Here are 10 crystals of four elements with their elastic constant C44, volume per atom and minimum optical phonon frequency, all calculated with SevenNet-0 in SevenNet.

| crystal | structure | C44 (GPa) | volume per atom (Å³) | min. optical phonon at Γ (cm⁻¹) |
|---|---|---|---|---|
| HfW2MoN2 | P4mm | 81.6 | 12.650 | 79 |
| Al5CoNi3Cu | P4mm | 47.9 | 12.263 | 59 |
| Co2Ni2RuSi10 | I4mm | 25.7 | 13.523 | 47 |
| AlAuTeSe | R3m | 5.6 | 28.431 | 35 |
| Mg2Cd2TeSe3 | P3m1 | 11.6 | 30.146 | 30 |
| NaLaZr2O6 | P4/mmm | 52.1 | 14.400 | -90 |
| BaPbBr2F2 | R-3m | 5.4 | 29.373 | -97 |
| TiSnPb2O6 | Fm-3m | 56.1 | 13.270 | -137 |
| Cs2Ga2SO3 | R-3m | 14.3 | 22.645 | -154 |
| Sr2HfPbO6 | Fm-3m | 25.7 | 14.934 | -175 |

As a rule, though not a strict one, a crystal with a larger volume per atom has a lower elastic constant C44. Against this tendency, TiSnPb2O6 has a larger volume per atom than Al5CoNi3Cu (13.270 Å³ against 12.263 Å³) and yet a higher elastic constant C44 (56.1 GPa against 47.9 GPa). HfW2MoN2 has the highest elastic constant C44 in the table, 81.6 GPa, and BaPbBr2F2 the lowest, 5.4 GPa. A negative phonon frequency in this table stands for an imaginary frequency. It indicates that the structure does not remain stable in this form.